### Calculated lattice parameter c, mean nearest-neighbour distance and density across crystals of space group P6/mmm that contain platinum

Calculations with SevenNet-0 in SevenNet supply the lattice parameter c, mean nearest-neighbour distance and density of 11 crystals of space group P6/mmm that contain platinum, which the following table sets side by side. We take the mean atomic mass straight from each formula rather than from the calculations.

```
crystal  c (Å)  mean nearest-neighbour distance (Å)  mean atomic mass (u)  density (g/cm³)
YbPt5    4.440                               2.7558                   191             17.3
LaPt5    4.449                               2.7965                   186             16.1
BaPt5    4.354                               2.8070                   185             15.4
YPt5     4.470                               2.7624                   177             15.9
CaPt5    4.426                               2.7713                   169             15.1
YPt6B2   5.568                               2.2665                   142             14.0
SrPt6B2  5.503                               2.2694                   142             13.7
CaPt6B2  5.517                               2.2597                   137             13.5
NaAlPt3  6.654                               2.6410                   127             12.1
NaPt3C   5.598                               2.3102                   124             13.7
NaPt3B   5.575                               2.2898                   124             13.5
```

BaPt5 has the largest mean nearest-neighbour distance in the table, 2.8070 Å, while CaPt6B2 has the smallest, 2.2597 Å. The table shows an opposing tendency: a larger lattice parameter c usually goes with a smaller mean nearest-neighbour distance. The trend does not hold for NaAlPt3 and CaPt6B2. The lattice parameter c of NaAlPt3 (6.654 Å) exceeds that of CaPt6B2 (5.517 Å), while the mean nearest-neighbour distance of NaAlPt3 (2.6410 Å) is larger than the 2.2597 Å of CaPt6B2.